## Work function and surface energy for a set of films with (0001) faces

Here we list work function and surface energy for 13 films with (0001) faces. The calculations used r2SCAN and were run in the unnamed code.

| crystal | crystal structure | film | work function (eV) | surface energy (J/m²) |
|---|---|---|---|---|
| Mg2PtSn(0001) | P6_3/mmc | 8.4 Å | 2.60 | 0.936 |
| Ti(0001) | P6/mmm | 12.1 Å | 3.34 | 2.028 |
| Na3Bi(0001) | P6_3/mmc | 5.6 Å | 3.62 | 0.356 |
| ThCd3(0001) | P6_3/mmc | 4.9 Å | 3.91 | 0.956 |
| Pt2Sn3(0001) | P6_3/mmc | 6.5 Å | 3.94 | 0.830 |
| Ti3Ga(0001) | P6_3/mmc | 20.7 Å | 4.13 | 2.118 |
| W4Mo(0001) | R-3m | 9.1 Å | 4.18 | 3.844 |
| PaPt3(0001) | P6_3/mmc | 7.5 Å | 4.19 | 1.450 |
| Zr3C2(0001) | R-3c | 5.4 Å | 4.21 | 2.512 |
| Cu2Sn3(0001) | P6_3/mmc | 12.6 Å | 4.31 | 0.663 |
| WSiGe(0001) | P3_212 | 6.7 Å | 4.36 | 1.728 |
| Te(0001) | P3_221 | 17.9 Å | 4.82 | 0.472 |
| Co(0001) | hcp | 18.1 Å | 4.99 | 2.239 |

In this table, the work function says little about the surface energy. The work function is almost equal for Ti3Ga(0001) and W4Mo(0001), at 4.13 eV and 4.18 eV. The surface energy is not: 2.118 J/m² for Ti3Ga(0001), 3.844 J/m² for W4Mo(0001). Mean work function: 3.58 eV for the 3 crystals that contain platinum, 4.19 eV for the others.